Results: density of states near the Fermi level, substitution energy, distance to the site's neighbours and change in volume per atom for point defects in crystals that contain carbon

This table holds the density of states near the Fermi level, substitution energy, distance to the site's neighbours and change in volume per atom of 18 point defects in crystals that contain carbon, calculated with PBE in VASP.

| crystal | crystal structure | defect | DOS within 0.4 eV of the Fermi level (states/eV per atom) | substitution energy (eV) | mean distance to neighbours (Å) | change in volume (%) |
|---|---|---|---|---|---|---|
| Hf5C2N3 | C2/m | O-doped, cell of 30 atoms | 0.23 | -1.38 | 2.36 | 0.15 |
| Hf2CN | P4/mmm | O-doped, cell of 32 atoms | 0.23 | -1.37 | 2.37 | 0.13 |
| TaSiC2 | R3m | N-doped, cell of 28 atoms | 0.36 | -1.01 | 1.99 | -0.79 |
| Ta5NbC6 | P2/m | Ti-doped, cell of 24 atoms | 0.32 | -0.81 | 2.22 | -0.70 |
| ZrTi2VC4 | Pmmm | Nb-doped, cell of 32 atoms | 0.31 | -0.54 | 2.20 | 1.48 |
| HfMoC | P3m1 | Zr-doped, cell of 27 atoms | 0.62 | 0.23 | 2.27 | 0.28 |
| V2AlC | P6_3/mmc | Nb-doped, cell of 32 atoms | 0.56 | 0.24 | 2.13 | 1.53 |
| Zr2CN | P-3m1 | Cl-doped, cell of 36 atoms | 0.29 | 0.48 | 2.57 | 2.10 |
| Hf4AlInC2 | P-6m2 | Cd-doped, cell of 32 atoms | 0.34 | 0.62 | 3.23 | 0.07 |
| TaNbC | P3m1 | Mo-doped, cell of 27 atoms | 0.38 | 0.74 | 2.15 | -0.52 |
| TaNbC2 | P-6m2 | Sc-doped, cell of 36 atoms | 0.71 | 0.74 | 2.37 | 0.71 |
| MoSiC2 | P-4m2 | Sb-doped, cell of 32 atoms | 0.60 | 0.92 | 2.19 | 1.09 |
| TaC | zinc blende | B-doped, cell of 32 atoms | 0.37 | 1.12 | 2.16 | 0.64 |
| Si3GeC2 | Cmc2_1 | As-doped, cell of 24 atoms | 0.17 | 1.68 | 2.34 | 7.11 |
| Hf4CN3 | Pm-3m | S-doped, cell of 32 atoms | 0.28 | 2.62 | 2.46 | 2.92 |
| Ta6CN2 | P-31m | S-doped, cell of 27 atoms | 0.36 | 2.87 | 2.34 | 3.12 |
| Ti3CN2 | P-3m1 | Cl-doped, cell of 24 atoms | 0.39 | 3.61 | 2.39 | 5.02 |
| TiTaSi2C4 | P3m1 | Pb-doped, cell of 32 atoms | 0.23 | 4.44 | 2.24 | 2.20 |

Sorting by substitution energy roughly sorts by change in volume per atom too, since higher substitution energies tend to come with larger changes in volume per atom. One pair that does not fit is Mo-doped TaNbC (substitution energy 0.74 eV, change in volume per atom -0.52 %) and Nb-doped ZrTi2VC4 (substitution energy -0.54 eV, change in volume per atom 1.48 %). The substitution energy of Mo-doped TaNbC is higher, and still its change in volume per atom is smaller. B-doped TaC and Cl-doped Zr2CN also go against the trend: B-doped TaC has the higher substitution energy (1.12 eV against 0.48 eV), yet its change in volume per atom is smaller, 0.64 % against 2.10 % for Cl-doped Zr2CN. Neutral defects only. The pure elements are the reservoir for the atoms exchanged.